Shear modulus, density, elastic constant C13 and Debye temperature in a set of crystals that contain gold

This table collects PET-OMat-S results for the shear modulus, density, elastic constant C13 and Debye temperature of 8 crystals that contain gold. I performed the calculations with UPET.

```
crystal,structure,shear modulus (GPa),density (g/cm³),C13 (GPa),elastic Debye temperature (K)
In3CuAu2Sn6,P-3m1,8,7.70,27,116.0
NaAuSe,P4/nmm,9,7.51,27,132.5
PrCdAu,P6_3/mmc,20,10.13,39,161.3
CuAuSn2,P-31m,34,9.50,46,225.9
Mn2NiAuSb2,R3m,29,8.53,67,226.8
CoCuAuSn,P3m1,20,10.41,76,181.1
InAgAuPd,P3m1,18,11.66,96,158.0
Ni2AuSn,P4/mmm,42,12.11,131,255.1
```

In general, the elastic constant C13 is higher where the density is higher, although the trend is not strict. An exception is found for PrCdAu and Mn2NiAuSb2: the density of PrCdAu is higher (10.13 g/cm³ against 8.53 g/cm³), yet its elastic constant C13 is lower (39 GPa against 67 GPa). Of all entries, Ni2AuSn has the highest density (12.11 g/cm³) and NaAuSe the lowest (7.51 g/cm³).